Record of defect formation energy, maximum shift of a host atom and outward shift of the neighbours for point defects in crystals that contain nitrogen

The table below lists the defect formation energy, maximum shift of a host atom and outward shift of the neighbours of 12 point defects in crystals that contain nitrogen, all calculated with PET-OMat-S+D3(BJ) in UPET.

| crystal | crystal structure | defect | defect formation energy (eV) | max. shift of a host atom (Å) | mean outward shift of neighbours (Å) |
|---|---|---|---|---|---|
| ZnSiN2 | P3m1 | Zn vacancy, cell of 35 atoms | 3.5 | 0.10 | 0.001 |
| Si3N4 | I-43d | Si-on-N antisite, cell of 28 atoms | 9.6 | 0.31 | 0.291 |
| AlIn5N6 | P3m1 | In vacancy (site 2 of 5), cell of 35 atoms | 6.3 | 0.14 | 0.136 |
| InAlN2 | P3m1 | N vacancy (next to 3 Al and 1 In), cell of 35 atoms | 3.3 | 0.37 | 0.061 |
| Al2Ga4P3N3 | P3m1 | P vacancy (site 3 of 3), cell of 35 atoms | 1.1 | 0.35 | -0.184 |
| SiGe5N8 | I-4 | N vacancy (next to 2 Ge and 1 Si), cell of 27 atoms | 3.1 | 0.14 | -0.035 |
| Sc4In3N7 | R-3m | In vacancy (site 2 of 2), cell of 41 atoms | 4.0 | 0.14 | 0.141 |
| Al2GaInN4 | Pm | N vacancy (site 3 of 4), cell of 31 atoms | 3.2 | 0.36 | 0.001 |
| Sc5In2N7 | C2/m | In-on-N antisite (site 2 of 4), cell of 28 atoms | 9.8 | 0.29 | 0.262 |
| Si3Ge3N8 | R3 | Ge-on-Si antisite, cell of 28 atoms | 2.3 | 0.10 | 0.094 |
| Si2GeSn3N8 | Pm | Si-on-Sn antisite (site 2 of 3), cell of 28 atoms | -2.7 | 0.32 | -0.242 |
| ScAlN2 | P3m1 | Sc vacancy (site 4 of 4), cell of 47 atoms | 10.0 | 0.19 | 0.031 |

At the top of the range for outward shift of the neighbours stood the Si-on-N antisite in Si3N4 with 0.291 Å, and at the bottom stood the Si-on-Sn antisite in Si2GeSn3N8 with -0.242 Å. In most cases, a crystal with a higher defect formation energy also showed a larger outward shift of the neighbours. The Sc vacancy in ScAlN2 and the In vacancy in Sc4In3N7 were one exception. Although the Sc vacancy in ScAlN2 had the higher defect formation energy (10.0 eV, against 4.0 eV for the In vacancy in Sc4In3N7), its outward shift of the neighbours of 0.031 Å was smaller than the 0.141 Å of the In vacancy in Sc4In3N7.

Energies of the neutral defects were referenced to the pure elements, with which atoms were exchanged.